For 8 crystals that contain titanium we calculated the effective hole mass and band gap with PBE, using CP2K. The results are collected in the table below. The geometries were taken from earlier relaxations performed with r2SCAN.

```
crystal    structure  hole mass (mₑ)  band gap (eV)
SrTiAl2O6      I-42m           1.034          1.400
Ti3SiO8         C2/m           2.185          1.414
Ti2ZnGeO6         R3           5.859          1.484
BaTiFe2O6         R3           1.832          0.950
Ca2TiPbO6       Amm2           1.258          1.225
TiO2        fluorite           0.573          1.139
ZrTiGe2O6       Amm2           0.786          2.441
Hf3TiO8        I-42m           1.604          3.400
```

We find no evident correlation between the band gap and the effective hole mass across these crystals. The largest band gap in the table is that of Hf3TiO8 (3.400 eV), and the smallest is that of BaTiFe2O6 (0.950 eV).